Calculated Debye temperature and band gap for crystals of space group R3

The table lists the Debye temperature and band gap of 10 crystals of space group R3, calculated with r2SCAN in VASP 6.6.1.

```
crystal      elastic Debye temperature (K)  band gap (eV)
Si13Sn                                 580           0.78
Hg6Se5S                                143           0.00
Al3GaO6                                904           5.74
Cd6Se5S                                185           1.15
AlGa3O6                                705           4.14
ScAlGa2O6                              694           4.44
Co3PtSi4                               471           0.00
PdPt3Te5Se3                            202           0.00
Co3IrSi4                               521           0.00
Co3PdSi4                               535           0.00
```

The highest Debye temperature in the table belongs to Al3GaO6 (904 K), the lowest to Hg6Se5S (143 K). Looking across the table, band gap and Debye temperature mostly move together, a larger band gap usually meaning a higher Debye temperature. Despite a band gap of 1.15 eV, larger than the 0.00 eV of Co3PdSi4, Cd6Se5S has a Debye temperature of 185 K, which is lower than the 535 K of Co3PdSi4. The 3 crystals that contain selenium have a mean Debye temperature of 177 K, the others 630 K.